The following table gives density, band gap and mean nearest-neighbour distance for 6 crystals that contain sulfur. The values were obtained from r2SCAN calculations performed with VASP 6.6.1.

| crystal | density (g/cm³) | band gap (eV) | mean nearest-neighbour distance (Å) |
|---|---|---|---|
| LiHS (Ama2) | 1.421 | 3.97 | 1.72 |
| CaTiSO2 (P4/mmm) | 3.420 | 1.21 | 2.20 |
| SnPb7Se4S4 (Cmmm) | 7.563 | 0.19 | 3.00 |
| GaCuS2 (Ama2) | 4.387 | 0.00 | 2.26 |
| CdSn3S4 (Pm-3m) | 5.316 | 0.00 | 2.86 |
| Sn4PbTe4S (I4/mmm) | 6.489 | 0.00 | 3.09 |

Averaged over the 3 crystals that contain tin, the band gap is 0.06 eV. For the remaining crystals the mean is 1.73 eV. Crystals with a larger band gap tend to have a smaller mean nearest-neighbour distance. The tendency does not hold for SnPb7Se4S4 and GaCuS2. Although SnPb7Se4S4 has a larger band gap (0.19 eV, against 0.00 eV for GaCuS2), its mean nearest-neighbour distance of 3.00 Å is larger than the 2.26 Å of GaCuS2.